### Table of sulfur-doped crystals that contain selenium with gap between filled and empty levels, change in volume per atom and distance to the site's neighbours

The gap between filled and empty levels, change in volume per atom and distance to the site's neighbours of 11 sulfur-doped crystals that contain selenium are given below. Each value is a calculated result. The calculations used PBE+D3(BJ) in VASP.

```
crystal	crystal structure	defect	gap between filled and empty levels (eV)	change in volume (%)	mean distance to neighbours (Å)
Sb3TeSe2	P-3m1	S-doped, cell of 48 atoms	0.1	-0.9	3.0025
GaSe	R3m	S-doped, cell of 28 atoms	0.8	-0.9	2.3616
MoSe2	P6_3/mmc	S-doped, cell of 24 atoms	0.7	-0.7	2.4037
WMo3TeSe7	Cm	S-doped, cell of 24 atoms	0.7	-0.7	2.4090
WMoSe4	P-6m2	S-doped, cell of 24 atoms	0.8	-0.7	2.4042
Ga2InSe3	P3m1	S-doped, cell of 36 atoms	0.5	-0.7	2.3890
Bi4Se3	R-3m	S-doped, cell of 28 atoms	0.0	-0.6	2.7862
Hf4TeSe7	Pm	S-doped, cell of 24 atoms	0.0	-0.6	2.5431
As2Se3	C2/m	S-doped, cell of 30 atoms	0.6	-0.5	2.5064
Bi6TeSe5	P3m1	S-doped, cell of 36 atoms	0.0	-0.4	2.7592
BiSbTe2Se	R3m	S-doped, cell of 35 atoms	0.2	-0.4	2.9809
```

Among the crystals here, 3 contain bismuth. For these, the gap between filled and empty levels averages 0.1 eV. For all others it averages 0.5 eV. Crystals with a larger distance to the site's neighbours mostly have a smaller gap between filled and empty levels. This is a tendency, not a strict rule. An exception: S-doped BiSbTe2Se has a distance to the site's neighbours of 2.9809 Å, above the 2.5431 Å of S-doped Hf4TeSe7. Its gap between filled and empty levels, 0.2 eV, is larger than the 0.0 eV of S-doped Hf4TeSe7. S-doped WMo3TeSe7 and S-doped Ga2InSe3 likewise go against the tendency. The distance to the site's neighbours of S-doped WMo3TeSe7 (2.4090 Å) is larger than that of S-doped Ga2InSe3 (2.3890 Å). Even so, the gap between filled and empty levels of S-doped WMo3TeSe7 (0.7 eV) is larger than that of S-doped Ga2InSe3 (0.5 eV).